### Computed degree of spin polarisation near the Fermi level and density of states near the Fermi level in crystals that contain lithium

This table summarizes calculated values of degree of spin polarisation near the Fermi level and density of states near the Fermi level for 6 crystals that contain lithium. Each value comes from r2SCAN, as implemented in VASP 6.6.1. Before these calculations, the crystal structures had been relaxed with PBEsol.

| crystal | degree of spin polarisation (%) | DOS within 0.2 eV of the Fermi level (states/eV per atom) |
|---|---|---|
| Li2CoCuO4 (I-4m2) | 10.8 | 0.4 |
| LiNiO2 (R-3m) | 100.0 | 0.5 |
| Li2FeCuO4 (I-4m2) | 9.6 | 0.2 |
| LiFeO2 (I4_1/amd) | 5.2 | 0.2 |
| LiFeS2 (I4_1/amd) | 25.7 | 0.4 |
| Li2VSe2 (P-4m2) | 99.9 | 0.3 |

A higher degree of spin polarisation near the Fermi level generally goes along with a higher density of states near the Fermi level in this set. An example of an exception is provided by Li2VSe2 and Li2CoCuO4. The degree of spin polarisation near the Fermi level is higher for Li2VSe2 (99.9 %) than for Li2CoCuO4 (10.8 %), but the density of states near the Fermi level is lower for Li2VSe2, at 0.3 states/eV per atom against 0.4 states/eV per atom. Averaged over the 3 crystals that contain iron, the degree of spin polarisation near the Fermi level is 13.5 %, while the remaining crystals average 70.2 %.